## Calculated mean nearest-neighbour distance, density and effective hole mass of crystals of space group P-3m1

Calculations with PBE+D3(BJ) in VASP were carried out for 13 crystals of space group P-3m1, and the resulting mean nearest-neighbour distance, density and effective hole mass are collected below. Mean atomic masses were determined from the formulae and are not outputs of the calculations.

| crystal | mean atomic mass (u) | mean nearest-neighbour distance (Å) | density (g/cm³) | hole mass (mₑ) |
|---|---|---|---|---|
| In2Cd2O5 | 59 | 2.2487 | 7.3 | 1.64 |
| W2TeSe3 | 122 | 2.5705 | 9.7 | 1.36 |
| TiSn4S10 | 56 | 2.5482 | 4.3 | 1.30 |
| Ga2CdSiO6 | 38 | 1.8947 | 5.4 | 1.25 |
| MoTeSe | 101 | 2.5968 | 7.7 | 1.09 |
| Mg4H2O5 | 16 | 1.6885 | 3.2 | 1.07 |
| Mo2TeSe3 | 93 | 2.5627 | 7.4 | 1.01 |
| Mo2Se3S | 77 | 2.4864 | 6.7 | 0.93 |
| W2Se3S | 106 | 2.4945 | 9.2 | 0.86 |
| Mo2SeS3 | 61 | 2.4215 | 5.7 | 0.85 |
| W2TeS3 | 99 | 2.4661 | 8.6 | 0.70 |
| ZrHf3S8 | 74 | 2.5375 | 5.7 | 0.65 |
| In4Se3S | 91 | 2.6296 | 5.3 | 0.14 |

Within this set, the effective hole mass cannot be inferred from the mean atomic mass, as no clear relation between them is seen. Of the crystals listed, In2Cd2O5 has the largest effective hole mass, at 1.64 mₑ, and In4Se3S the smallest, at 0.14 mₑ.